## Calculated ionisation energy, band gap, electron affinity and surface energy of films with (100) faces

CP2K 2026.2 calculations with PBE gave the ionisation energy, band gap, electron affinity and surface energy of the 8 films with (100) faces tabulated below.

```
crystal        crystal structure    film  ionisation energy (eV)  band gap (eV)  electron affinity (eV)  surface energy (J/m²)
SrI2(100)                   Pnma  18.9 Å                    6.13          3.791                    2.34                   0.07
BaSrF4(100)               Pmn2_1   4.0 Å                    7.79          6.433                    1.36                   0.31
Zn3SO2(100)                 Imm2   3.5 Å                    6.25          2.530                    3.72                   0.38
In5As2P3(100)               Imm2   8.6 Å                    5.05          1.066                    3.99                   0.52
ScPO4(100)                   I-4  11.4 Å                    6.62          2.693                    3.92                   0.81
GeSnO4(100)                 Cmmm  13.1 Å                    8.09          0.487                    7.61                   0.95
HfWO4(100)                  P2_1  14.9 Å                    4.45          0.152                    4.30                   1.08
ZrO2(100)                 Pca2_1   8.0 Å                    7.10          3.766                    3.33                   1.08
```

Crystals with a larger electron affinity mostly have a smaller band gap. ScPO4(100) and Zn3SO2(100) run against the tendency. ScPO4(100) has the larger electron affinity, 3.92 eV against 3.72 eV, yet the larger band gap, 2.693 eV against 2.530 eV. The largest electron affinity belongs to GeSnO4(100) (7.61 eV), the smallest electron affinity to BaSrF4(100) (1.36 eV).